For 8 films with (11-20) faces, the band gap, electron affinity and ionisation energy were calculated with HSE06@PBE, using GPAW 26.7.0. The values are given in the table below. All calculations were performed on structures previously relaxed with r2SCAN.

| crystal | crystal structure | film | band gap (eV) | electron affinity (eV) | ionisation energy (eV) |
|---|---|---|---|---|---|
| CdPbSeS(11-20) | P3m1 | 4.1 Å | 1.4 | 4.145 | 5.58 |
| SiSn(11-20) | wurtzite | 4.2 Å, H-capped | 3.3 | 2.454 | 5.79 |
| Li2HCl(11-20) | R-3m | 8.3 Å | 4.6 | 1.425 | 6.01 |
| BaMgC2O6(11-20) | R-3m | 10.1 Å | 5.9 | 2.008 | 7.94 |
| MgCdSe2(11-20) | R3m | 8.6 Å | 2.8 | 3.764 | 6.57 |
| AgHF2(11-20) | R-3m | 3.7 Å | 4.5 | 3.513 | 8.00 |
| NaSbO3(11-20) | R-3 | 5.3 Å | 4.0 | 4.034 | 8.06 |
| Zn2HgTe3(11-20) | P3m1 | 6.6 Å | 2.1 | 3.539 | 5.61 |

The smallest electron affinity is obtained for Li2HCl(11-20), with 1.425 eV, and the largest for CdPbSeS(11-20), with 4.145 eV. For most entries, a larger electron affinity is accompanied by a smaller band gap. This does not hold for NaSbO3(11-20) and Zn2HgTe3(11-20). The electron affinity of NaSbO3(11-20) is larger (4.034 eV against 3.539 eV), but its band gap is larger (4.0 eV against 2.1 eV).